The table lists the lattice parameter a, minimum direct gap and lattice parameter b of 7 crystals of space group Pmc2_1 that contain nitrogen, calculated with LDA in CP2K. The mean atomic mass is not a result of the calculations but follows from the formula.

| crystal | a (Å) | mean atomic mass (u) | minimum direct gap (eV) | b (Å) |
|---|---|---|---|---|
| ScGaN2 | 3.331 | 35.67 | 2.6 | 5.892 |
| GaInN2 | 3.322 | 53.14 | 0.6 | 5.815 |
| InAlN2 | 3.269 | 42.45 | 1.5 | 5.717 |
| GaAlN2 | 3.124 | 31.18 | 3.2 | 5.398 |
| YGaN2 | 3.481 | 46.66 | 1.3 | 6.261 |
| ScInN2 | 3.515 | 46.95 | 2.3 | 6.049 |
| AlBN2 | 2.791 | 16.45 | 4.9 | 4.962 |

The lattice parameter a and the lattice parameter b tend to increase together across the table. An exception is ScInN2: its lattice parameter a is larger than that of YGaN2 (3.515 Å against 3.481 Å), yet its lattice parameter b is smaller (6.049 Å against 6.261 Å).